Using PBEsol within SIESTA, we calculated the minimum direct gaps of 11 crystals that contain potassium. The results are collected in the table. The crystal structures entering these calculations had been optimized with r2SCAN. The mean atomic mass is not a computed quantity but follows directly from the chemical formula.

| crystal | minimum direct gap (eV) | mean atomic mass (u) |
|---|---|---|
| KAlSiO4 (P31c) | 4.6 | 23 |
| K2CO3 (P6_3/mmc) | 3.5 | 23 |
| K3TaO8 (I-42m) | 3.2 | 36 |
| KAlSnO4 (P31c) | 2.7 | 36 |
| K2Zn6O7 (P4_2/mnm) | 0.8 | 39 |
| KInP2S7 (C2) | 2.0 | 40 |
| K2TaNbO6 (Pmm2) | 2.0 | 45 |
| K2PdCl4 (P4/mmm) | 1.5 | 47 |
| K4CdAs2 (R-3m) | 0.7 | 60 |
| K3Ag3As2 (R-3m) | 1.2 | 74 |
| K2SnBr6 (Fm-3m) | 1.1 | 75 |

Of all entries, KAlSiO4 shows the largest minimum direct gap, 4.6 eV, whereas the minimum direct gap of K4CdAs2, 0.7 eV, is the smallest. The data indicate an inverse tendency: where the mean atomic mass is higher, the minimum direct gap is mostly smaller. A counterexample is given by K2PdCl4 and K2Zn6O7. With a mean atomic mass of 47 u, K2PdCl4 exceeds K2Zn6O7 (39 u) in this respect, but its minimum direct gap, 1.5 eV, is larger than the 0.8 eV found for K2Zn6O7. The 6 crystals that contain oxygen have a mean minimum direct gap of 2.8 eV, compared with 1.3 eV for the remaining entries.